Below are lattice parameter a and shear modulus of 10 crystals of space group P-4m2 that contain arsenic. All values were calculated in UPET with PET-OMat-S.

| crystal | a (Å) | shear modulus (GPa) |
|---|---|---|
| ZrHfAlAsTe2 | 3.88 | 53 |
| Li2FeCoAs2 | 3.79 | 36 |
| InBAs2 | 3.77 | 35 |
| Mg2ZnAs2 | 3.92 | 34 |
| Al2SbAs | 4.23 | 33 |
| Al3Sb2As | 4.29 | 31 |
| Li2TiCoAs2 | 3.81 | 29 |
| In4SbAsP2 | 4.37 | 25 |
| Ga2In4Sb3As3 | 4.43 | 23 |
| In2SbAs | 4.54 | 21 |

- Of all entries, In2SbAs has the largest lattice parameter a and InBAs2 the smallest lattice parameter a, at 4.54 Å and 3.77 Å.
- On the whole, the shear modulus is lower where the lattice parameter a is larger.
- ZrHfAlAsTe2 is an exception: its lattice parameter a is larger than that of InBAs2 (3.88 Å against 3.77 Å), yet its shear modulus is higher (53 GPa against 35 GPa).